Mean nearest-neighbour distance, formation energy and density of states near the Fermi level of crystals that contain rhenium

The table holds calculated mean nearest-neighbour distance, formation energy and density of states near the Fermi level for 12 crystals that contain rhenium. The method was PBE, and the program was GPAW.

| crystal | mean nearest-neighbour distance (Å) | formation energy (eV/atom) | DOS within 0.2 eV of the Fermi level (states/eV per atom) |
|---|---|---|---|
| TaReMo2P4 (Pmm2) | 2.467 | -0.6125 | 0.380 |
| ReMo (R-3m) | 2.790 | 0.2090 | 0.914 |
| ReBC (P6_3mc) | 1.880 | 0.1832 | 0.247 |
| TiTaRe2 (P2/m) | 2.694 | -0.2636 | 0.521 |
| ReB2 (P6_3/mmc) | 1.961 | -0.4295 | 0.218 |
| ReMoP2 (P-3m1) | 2.447 | -0.3511 | 0.485 |
| Re2SiGe (P2_1) | 2.441 | -0.0508 | 0.714 |
| NbRe2 (I4/mmm) | 2.743 | -0.0236 | 0.799 |
| Re5As4 (I4/m) | 2.518 | 0.1242 | 0.674 |
| YRu2ReSi2 (Cmmm) | 2.564 | -0.4946 | 0.822 |
| ReW (Cmmm) | 2.715 | 0.1267 | 0.850 |
| ZnNi2Re (Pmmm) | 2.556 | -0.0110 | 0.810 |

There is a trend. A larger mean nearest-neighbour distance tends to go with a higher density of states near the Fermi level. TaReMo2P4 has a larger mean nearest-neighbour distance than Re2SiGe (2.467 Å against 2.441 Å). Yet its density of states near the Fermi level is lower: 0.380 states/eV per atom against 0.714 states/eV per atom.

The tendency fails for TiTaRe2 and ZnNi2Re too. For TiTaRe2, the mean nearest-neighbour distance is 2.694 Å. For ZnNi2Re, it is 2.556 Å. So TiTaRe2 has the larger mean nearest-neighbour distance. But the density of states near the Fermi level of TiTaRe2 is 0.521 states/eV per atom, and that of ZnNi2Re is 0.810 states/eV per atom. The density of states near the Fermi level of TiTaRe2 is therefore lower. The mean nearest-neighbour distance of TiTaRe2 is 2.694 Å, close to the 2.715 Å of ReW. The density of states near the Fermi level, however, is 0.521 states/eV per atom for TiTaRe2 and 0.850 states/eV per atom for ReW.